The table lists 8 crystals that contain silicon with their formation energy, density and mean nearest-neighbour distance. All values were calculated with LDA in Quantum ESPRESSO 7.5.

| crystal | structure | formation energy (eV/atom) | density (g/cm³) | mean nearest-neighbour distance (Å) |
|---|---|---|---|---|
| MoSiGe | Cmcm | -0.389 | 7.90 | 2.603 |
| ZrCo6Si6 | P6/mmm | -0.703 | 6.85 | 2.331 |
| Co2IrSi6 | P-3m1 | -0.571 | 6.74 | 2.276 |
| SiGeO4 | Pmn2_1 | -2.572 | 5.41 | 1.800 |
| Si2Ge3Sn | Imm2 | 0.041 | 4.77 | 2.408 |
| TiSi | Pnma | -0.864 | 4.47 | 2.446 |
| Si3SnO8 | C2 | -2.731 | 3.23 | 1.641 |
| MgSiO3 | Pbcn | -3.186 | 3.19 | 1.688 |

In general, a higher formation energy goes with a larger mean nearest-neighbour distance. Compare Co2IrSi6 with TiSi. The formation energy is -0.571 eV/atom for Co2IrSi6 and -0.864 eV/atom for TiSi. The mean nearest-neighbour distance is 2.276 Å for Co2IrSi6 and 2.446 Å for TiSi, so it is smaller for the crystal with the higher formation energy.